Listed are 10 films that contain sulfur with their band gap, ionisation energy and mean nearest-neighbour distance, all calculated with LDA as implemented in GPAW.

```
crystal         crystal structure    film  band gap (eV)  ionisation energy (eV)  mean nearest-neighbour distance (Å)
MgS(10-10)               wurtzite  13.9 Å          3.150                   6.550                                2.378
GeS2(10-11)                P3_221   8.0 Å          0.671                   6.410                                2.185
SnS2(110)                   I-42d   9.5 Å          1.254                   6.399                                2.341
Zn3SeS2(100)                 Imm2   5.7 Å          2.035                   6.013                                2.261
ZnCd2SeS2(010)                 Cm   8.0 Å          1.656                   6.011                                2.342
CdHgTeS(11-20)               P3m1   6.5 Å          1.352                   5.740                                2.519
PdPtSe2S2(001)             P2_1/c   5.6 Å          0.816                   5.361                                2.254
SrS(001)                rock salt  17.7 Å          2.184                   4.753                                2.935
BaS(110)                rock salt  13.3 Å          1.627                   4.024                                3.033
K2S(111)             antifluorite  16.6 Å          2.193                   3.502                                3.106
```

In general, the ionisation energy is lower where the mean nearest-neighbour distance is larger. MgS(10-10) and PdPtSe2S2(001) go against this tendency: MgS(10-10) has the larger mean nearest-neighbour distance (2.378 Å against 2.254 Å), yet its ionisation energy is higher (6.550 eV against 5.361 eV).